Here are 9 films with (010) faces, each with its ionisation energy, minimum direct gap and electron affinity. The numbers come from calculations with optB86b-vdW, run in VASP. Before these calculations, the structures had already been relaxed with PBEsol.

| crystal | crystal structure | film | ionisation energy (eV) | minimum direct gap (eV) | electron affinity (eV) |
|---|---|---|---|---|---|
| SiGe3(010) | Imm2 | 13.1 Å, H-capped | 4.442 | 0.3 | 4.111 |
| Ge2TeS(010) | Cm | 11.9 Å | 4.927 | 0.8 | 4.213 |
| Ge2SiN4(010) | P2_1/m | 7.6 Å | 6.084 | 0.9 | 5.156 |
| Ga3InN4(010) | Cm | 8.2 Å | 5.784 | 1.1 | 4.664 |
| MgZnO2(010) | Pmc2_1 | 16.8 Å | 5.309 | 1.7 | 3.619 |
| Mg2SeS(010) | Pmmn | 5.3 Å | 5.414 | 2.5 | 2.986 |
| CsPbBr3(010) | Pnma | 9.1 Å | 6.009 | 3.2 | 2.830 |
| BaCSNCl(010) | P2_1/m | 6.9 Å | 5.522 | 3.8 | 1.869 |
| CsHClF(010) | Ima2 | 10.3 Å | 6.724 | 4.8 | 1.898 |

The minimum direct gap and the electron affinity mostly pull in opposite directions. A larger minimum direct gap usually comes with a smaller electron affinity. The tendency does not hold for Ge2SiN4(010) and SiGe3(010). Of the two, Ge2SiN4(010) has the larger minimum direct gap, at 0.9 eV compared with 0.3 eV. But its electron affinity of 5.156 eV is larger than the 4.111 eV of SiGe3(010).

The minimum direct gap is largest for CsHClF(010) (4.8 eV) and smallest for SiGe3(010) (0.3 eV). The 3 crystals that contain germanium have a mean minimum direct gap of 0.7 eV. The others average 2.9 eV.